# Point defects in crystals that contain manganese and their maximum atomic spin moment and density of states near the Fermi level

We calculated maximum atomic spin moment and density of states near the Fermi level for 8 point defects in crystals that contain manganese with LDA, using CP2K 2026.2, and put the results in the table below. For the structures, we started from ones relaxed with PBEsol.

```
crystal	crystal structure	defect	max. spin moment of an atom (μB)	DOS within 0.4 eV of the Fermi level (states/eV per atom)
Mn3Te2Se	P-3m1	Te-on-Mn antisite (next to 6 Te), cell of 24 atoms	4.390	0.714
MnCuSb	I-4m2	Pb-doped, cell of 24 atoms	4.218	0.343
MnTe	NiAs type	Te interstitial, cell of 37 atoms	4.179	0.483
MnB2	P6/mmm	B interstitial, cell of 25 atoms	2.380	0.344
MnNiSb	half-Heusler	12.5% Ge	3.905	0.302
MnO2	rutile	Mn vacancy, cell of 23 atoms	2.422	0.482
Na2Mn2AsP	P4mm	Sb-doped, cell of 24 atoms	2.094	0.603
Mn2Co2N	Cmmm	C-doped, cell of 25 atoms	2.539	0.835
```

As far as this table goes, density of states near the Fermi level and maximum atomic spin moment look unrelated. C-doped Mn2Co2N has the highest density of states near the Fermi level here, 0.835 states/eV per atom. At the other end is MnNiSb with 12.5% Ge, with 0.302 states/eV per atom.